We calculated the surface energy relative to the bulk and H2, ionisation energy and band gap of 10 films that contain silicon with PBEsol, using VASP, and list them in the table.

| crystal | crystal structure | film | surface energy against bulk and H2 (J/m²) | ionisation energy (eV) | band gap (eV) |
|---|---|---|---|---|---|
| SiC(10-10) | P6_3mc | 5.3 Å, H-capped | −0.01 | 5.082 | 3.031 |
| Si3Sn(100) | Pmma | 4.0 Å, H-capped | 0.19 | 5.032 | 1.806 |
| Si5Ge(100) | Imm2 | 5.8 Å, H-capped | 0.20 | 4.788 | 1.354 |
| SiGe2Sn3(11-20) | P3m1 | 8.6 Å, H-capped | 0.23 | 4.535 | 0.742 |
| SiGe(100) | Imm2 | 5.9 Å, H-capped | 0.25 | 4.701 | 1.398 |
| Si3GeSn2(100) | Imm2 | 8.2 Å, H-capped | 0.25 | 4.479 | 0.843 |
| SiGeSn(11-20) | P3m1 | 8.3 Å, H-capped | 0.25 | 4.526 | 0.982 |
| SiSn(100) | Pmm2 | 6.3 Å, H-capped | 0.26 | 4.654 | 1.317 |
| Si2Sn(010) | Imm2 | 12.3 Å, H-capped | 0.32 | 4.426 | 0.517 |
| Si7Sn(010) | Cmm2 | 4.8 Å, H-capped | 0.38 | 4.727 | 0.654 |

Crystals with a larger band gap tend to have a lower surface energy relative to the bulk and H2. Not every pair fits, however. Compared with SiGe2Sn3(11-20), SiSn(100) has the larger band gap, 1.317 eV against 0.742 eV, and still its surface energy relative to the bulk and H2 of 0.26 J/m² is higher than the 0.23 J/m² of SiGe2Sn3(11-20). Of the crystals in the table, Si7Sn(010) has the highest surface energy relative to the bulk and H2, at 0.38 J/m², while SiC(10-10) has the lowest, at −0.01 J/m².